### The band gap, density and volume per atom of crystals that contain beryllium from calculation

Calculations with the unnamed code at the r2SCAN level supply the band gap, density and volume per atom of the 7 crystals that contain beryllium assembled in the table. The column of mean atomic masses derives from the formulas and not from the calculations.

| crystal | band gap (eV) | density (g/cm³) | volume per atom (Å³) | mean atomic mass (u) |
|---|---|---|---|---|
| TiBeCo2 (Heusler) | 0.00 | 6.82 | 10.6 | 43.7 |
| BeSe (NiAs type) | 0.76 | 4.92 | 14.8 | 44.0 |
| VBe3O4 (Pm-3m) | 0.97 | 3.98 | 7.4 | 17.7 |
| BeCd4Se5 (I-4) | 1.49 | 5.46 | 26.0 | 85.4 |
| Be3CoO4 (I-42m) | 1.73 | 3.92 | 7.9 | 18.7 |
| Be4CdSe2S3 (R3m) | 2.58 | 3.82 | 17.5 | 40.3 |
| MgBe2N2 (P-3m1) | 4.79 | 3.09 | 7.6 | 14.1 |

VBe3O4 has the smallest volume per atom in the table, 7.4 Å³, whereas that of BeCd4Se5, 26.0 Å³, is the largest. The data suggest that the volume per atom is generally larger in crystals whose mean atomic mass is higher. A counterexample is provided by TiBeCo2, whose mean atomic mass is higher than that of Be4CdSe2S3 (43.7 u against 40.3 u) while its volume per atom is smaller (10.6 Å³ against 17.5 Å³). For the 3 crystals that contain selenium, the mean volume per atom comes to 19.4 Å³, and for the remaining crystals to 8.4 Å³.